# Table of band gaps for crystals that contain chlorine

The table lists the band gaps of 7 crystals that contain chlorine, calculated with LDA in GPAW. Relaxation of the structures was done first, with r2SCAN. The mean atomic mass column follows directly from each formula.

| crystal | structure | band gap (eV) | mean atomic mass (u) |
|---|---|---|---|
| CaCl2 | Pnnm | 5.18 | 37 |
| K2TiCl6 | P2_1/c | 2.03 | 38 |
| KMnCuCl6 | P312 | 0.00 | 41 |
| K2PbClF6 | Fm-3m | 0.00 | 43 |
| Ga4Cl7 | R-3m | 2.78 | 48 |
| Cs3RbLi2In2Cl12 | R3m | 3.12 | 58 |
| Cs2InAgCl6 | Fm-3m | 0.77 | 70 |

Band gap does not follow mean atomic mass in any clear way across these crystals. The mean band gap is 0.68 eV among the 3 crystals that contain potassium and 2.96 eV among the rest.